### On the effective electron mass and band gap of crystals that contain lithium

We consider here 8 crystals that contain lithium, whose effective electron mass and band gap were computed with PBEsol in VASP 6.6.1 and are listed in the table that follows. The mean atomic mass is not a result of the calculations but follows directly from the chemical formula. These results do not show that all of the crystals can be made. Some of them have so far been described only on paper.

```
crystal	structure	electron mass (mₑ)	mean atomic mass (u)	band gap (eV)
Li2TaAsO6	R3	0.733	37	2.837
NaLiB2H8	Amm2	1.006	5	6.352
NaLiAl2S4	C222_1	0.341	27	3.437
LiCo2CuO4	C2/m	0.657	32	0.566
Li3NbO4	Pnma	0.743	22	5.150
Cs3RbLi2In2Br12	R3m	0.491	84	2.171
Na3LiCu4O4	Imm2	0.630	33	1.371
Li6NbAsO8	P2	1.422	21	3.200
```

The band gap is largest for NaLiB2H8, with 6.352 eV, and smallest for LiCo2CuO4, with 0.566 eV. There is a general tendency for the band gap to be smaller in those crystals whose mean atomic mass is higher. Compare Li2TaAsO6 with LiCo2CuO4: the mean atomic mass is higher for Li2TaAsO6 (37 u, against 32 u), whereas the band gap is larger (2.837 eV, against 0.566 eV).